# Minimum direct gap and ionisation energy of films that contain nitrogen

The table below lists the minimum direct gap and ionisation energy of 10 films that contain nitrogen, calculated with PBEsol in Quantum ESPRESSO. The calculations start from structures that had been relaxed beforehand with PBE.

| crystal | crystal structure | film | minimum direct gap (eV) | ionisation energy (eV) |
|---|---|---|---|---|
| Al2PN(11-20) | P3m1 | 5.2 Å | 1.57 | 5.410 |
| B2AsN(010) | Cm | 8.4 Å | 0.86 | 5.134 |
| B2PN(11-20) | R3m | 5.8 Å | 1.14 | 5.399 |
| GaInN2(010) | Pmc2_1 | 5.9 Å | 0.96 | 5.239 |
| Ge15P2N18(0001) | – | 8 Å, P at the surface | 0.94 | 5.773 |
| Si3N4(0001) | P6_3/m | 4.4 Å | 1.33 | 5.894 |
| BN(110) | zinc blende | 11.5 Å | 2.86 | 6.697 |
| HfNF(100) | Pmn2_1 | 5.0 Å | 2.16 | 5.901 |
| LiNO2(110) | Imm2 | 13.9 Å | 2.03 | 6.246 |
| AlBN2(11-20) | R3m | 4.3 Å | 0.92 | 4.827 |

As a rule, though with some exceptions, the crystals with the larger minimum direct gaps also have the higher ionisation energies. Not every pair follows the pattern. For B2PN(11-20) and Ge15P2N18(0001), the minimum direct gaps are 1.14 eV and 0.94 eV, so B2PN(11-20) has the larger minimum direct gap, yet the ionisation energies are 5.399 eV and 5.773 eV, and the ionisation energy of B2PN(11-20) is the lower one. At 6.697 eV, the ionisation energy of BN(110) is the highest listed here. The lowest value, 4.827 eV, is that of AlBN2(11-20).